# Computed surface energy and mean nearest-neighbour distance of selected films that contain sulfur

For 8 films that contain sulfur, the surface energy and mean nearest-neighbour distance were calculated with PET-OMat-S, using UPET 0.3.1, and are listed in the table.

```
crystal         crystal structure    film  surface energy (J/m²)  mean nearest-neighbour distance (Å)
Pb6SeS5(010)                 C2/m  12.6 Å                    0.3                               2.7895
PbS(001)                rock salt  17.7 Å                    0.1                               2.7851
CdS(10-10)               wurtzite  10.9 Å                    0.3                               2.5109
Cd3SeS2(11-20)               P3m1   4.3 Å                    0.3                               2.5082
PtTeS(11-20)                 P3m1   9.6 Å                    0.8                               2.4450
KNi2S2(101)                I4/mmm  11.0 Å                    0.2                               2.4041
ZnS(10-10)               wurtzite  13.3 Å                    0.4                               2.3123
ZnCuS4(001)                P2_1/c   5.9 Å                    0.1                               2.1816
```

Of all entries, ZnCuS4(001) shows the smallest mean nearest-neighbour distance, 2.1816 Å, while Pb6SeS5(010) shows the largest, 2.7895 Å. There is no clear connection between the mean nearest-neighbour distance and the surface energy of these crystals.